What the table holds is the density and Young's modulus of 12 crystals that contain nitrogen, and every value comes from a PET-MAD-S 1.6+D3(BJ) calculation run in UPET.

<table>
<tr><th>crystal</th><th>density (g/cm³)</th><th>Young's modulus (GPa)</th></tr>
<tr><td>Zr3Si3N8 (P-6)</td><td>4.178</td><td>102.2</td></tr>
<tr><td>YSc2Al3N6 (P2/m)</td><td>4.412</td><td>343.2</td></tr>
<tr><td>Sc4AlGaN6 (Pmmn)</td><td>4.786</td><td>375.6</td></tr>
<tr><td>Mg2GeSnN4 (Pc)</td><td>4.827</td><td>195.8</td></tr>
<tr><td>YSc2AlN4 (R3m)</td><td>4.860</td><td>343.0</td></tr>
<tr><td>Sc5In2N7 (C2/m)</td><td>5.684</td><td>333.5</td></tr>
<tr><td>Zr3N4 (Fd-3m)</td><td>5.820</td><td>253.7</td></tr>
<tr><td>Sc2InN3 (P-3m1)</td><td>5.910</td><td>330.9</td></tr>
<tr><td>YAlGa3In3N8 (Pm)</td><td>6.034</td><td>172.3</td></tr>
<tr><td>HfSi4GeN8 (F-43m)</td><td>6.114</td><td>364.4</td></tr>
<tr><td>Ga3In2N5 (I-4m2)</td><td>6.585</td><td>213.1</td></tr>
<tr><td>Hf3Ge3N8 (C2)</td><td>8.364</td><td>109.8</td></tr>
</table>

Here the density doesn't say much about the Young's modulus, and the two don't line up in any clear way. On average, the 3 crystals that contain germanium come to a density of 6.435 g/cm³, while the remaining crystals average 5.363 g/cm³. Nothing in the table has a density above that of Hf3Ge3N8, 8.364 g/cm³, or below that of Zr3Si3N8, 4.178 g/cm³.